### Calculated change in volume per atom and distance to the site's neighbours for cadmium-doped crystals that contain nickel

The table contains 11 cadmium-doped crystals that contain nickel together with their change in volume per atom and distance to the site's neighbours, which were calculated with PET-OMat-S in UPET.

\begin{tabular}{lrrrr}
\hline
crystal & crystal structure & defect & change in volume (\%) & mean distance to neighbours (Å) \\
\hline
LaMgNi4 & F-43m & Cd-doped, cell of 24 atoms & 0.61 & 3.004 \\
NiPd2RuGe2 & P-4m2 & Cd-doped, cell of 24 atoms & 2.22 & 2.983 \\
Al2NiAgRu & I4mm & Cd-doped, cell of 25 atoms & 0.95 & 2.913 \\
NiPd5 & P-3m1 & Cd-doped, cell of 24 atoms & 1.25 & 2.811 \\
InNi3Bi & P-6m2 & Cd-doped, cell of 30 atoms & 0.06 & 2.784 \\
Zn2NiPd & Pmmm & Cd-doped, cell of 32 atoms & 1.47 & 2.767 \\
Al5Ni3 & C2/m & Cd-doped, cell of 32 atoms & 1.67 & 2.749 \\
FeNi3 & Cu3Au type & Cd-doped, cell of 32 atoms & 2.57 & 2.602 \\
AlNi7 & Fm-3m & Cd-doped, cell of 32 atoms & 1.92 & 2.576 \\
Ni & fcc & Cd-doped, cell of 27 atoms & 3.00 & 2.562 \\
Ti3NiCu2S8 & R-3m & Cd-doped, cell of 28 atoms & 3.49 & 2.465 \\
\hline
\end{tabular}

I found that a larger distance to the site's neighbours usually went together with a smaller change in volume per atom. The trend was broken by Cd-doped NiPd2RuGe2 and Cd-doped InNi3Bi: although the distance to the site's neighbours of Cd-doped NiPd2RuGe2 (2.983 Å) was larger than that of Cd-doped InNi3Bi (2.784 Å), its change in volume per atom (2.22 %) was larger than that of Cd-doped InNi3Bi (0.06 %).